**The net spin moment per atom, work function and mean nearest-neighbour distance of films that contain manganese as calculated**

The net spin moment per atom, work function and mean nearest-neighbour distance shown in the table for 18 films that contain manganese are not measured but computed, using LDA as implemented in VASP.

| crystal | crystal structure | film | net moment per atom (μB) | work function (eV) | mean nearest-neighbour distance (Å) |
|---|---|---|---|---|---|
| MnSe(001) | – | 10 Å, Mn at the surface | 1.922 | 4.40 | 2.48 |
| MnRh(110) | CsCl type | 4.2 Å | 1.866 | 5.01 | 2.50 |
| MnIr(110) | P4/mmm | 3.7 Å | 1.538 | 5.38 | 2.57 |
| Mn5Ga3Pt2(110) | – | 9 Å, Pt at the surface | 1.433 | 5.18 | 2.55 |
| MnTe(11-20) | NiAs type | 8.1 Å | 1.296 | 4.64 | 2.56 |
| Mn5Ga3Sn2(110) | – | 9 Å, Sn at the surface | 1.185 | 4.38 | 2.54 |
| MnGa(110) | – | 9 Å, Ga at the surface | 1.141 | 4.67 | 2.53 |
| Mn5Al2Ga3(110) | – | 9 Å, Al at the surface | 1.110 | 4.63 | 2.52 |
| MnZnSe2(001) | – | 10 Å, Zn at the surface | 1.014 | 4.54 | 2.55 |
| MnNi2Cu(001) | – | 8 Å, Mn at the surface | 0.984 | 4.42 | 2.38 |
| MnNiP(010) | Pnma | 3.4 Å | 0.983 | 4.99 | 2.22 |
| MnNi2Sb(110) | Heusler | 6.2 Å | 0.975 | 4.79 | 2.49 |
| MnCo2Si(110) | Heusler | 5.8 Å | 0.970 | 5.07 | 2.33 |
| MnZn2Ni(110) | P4/mmm | 5.6 Å | 0.727 | 4.77 | 2.43 |
| MnSi(001) | P2_13 | 8.9 Å | 0.671 | 4.60 | 2.29 |
| MnAl2Ni(110) | P4/mmm | 5.9 Å | 0.553 | 4.93 | 2.42 |
| MnSiSb2(11-20) | P3m1 | 5.9 Å | 0.240 | 4.69 | 2.40 |
| Mn3Ga(0001) | P6_3/mmc | 6.1 Å | 0.140 | 5.13 | 2.36 |

A general trend links the two properties, in that a larger mean nearest-neighbour distance usually comes with a larger net spin moment per atom. Compare MnZnSe2(001) with MnSe(001): MnZnSe2(001) has the larger mean nearest-neighbour distance, 2.55 Å against 2.48 Å, while its net spin moment per atom of 1.014 μB is smaller than the 1.922 μB of MnSe(001). A close similarity in mean nearest-neighbour distance does not guarantee one in net spin moment per atom. MnSe(001) (2.48 Å) and MnNi2Sb(110) (2.49 Å) are a case in point, with a net spin moment per atom of 1.922 μB and 0.975 μB.